Calculated change in volume per atom and substitution energy of point defects in crystals that contain antimony

The table lists the change in volume per atom and substitution energy of 9 point defects in crystals that contain antimony, calculated with r2SCAN in VASP.

\begin{tabular}{lrrrr}
\hline
crystal & crystal structure & defect & change in volume (\%) & substitution energy (eV) \\
\hline
GaSb & zinc blende & Hg-doped, cell of 32 atoms & 0.9 & 0.864 \\
In3SbAs2 & P3m1 & Sn-doped, cell of 24 atoms & -0.1 & 0.822 \\
ZnSnSb2 & I-42d & In-doped, cell of 32 atoms & -0.3 & -0.146 \\
AgSbS & Pnma & P-doped, cell of 24 atoms & -0.5 & 1.060 \\
Al3InSb3As & R3m & Hg-doped, cell of 32 atoms & -0.5 & 0.822 \\
SnSb & rock salt & Mg-doped, cell of 32 atoms & -0.6 & -0.379 \\
Ga3SbAs2 & P3m1 & S-doped, cell of 36 atoms & -0.7 & -0.450 \\
AlInSbP & P3m1 & Cd-doped, cell of 36 atoms & -0.9 & 0.143 \\
KCdSb & P4/nmm & Ge-doped, cell of 24 atoms & -1.8 & 1.243 \\
\hline
\end{tabular}

Of all entries, Ge-doped KCdSb reaches the highest substitution energy with 1.243 eV, while S-doped Ga3SbAs2 stays at -0.450 eV, the lowest value listed. In this set, the substitution energy does not follow the change in volume per atom in any clear way.

Only neutral defects are considered. Their energies assume atoms are exchanged with the pure elements.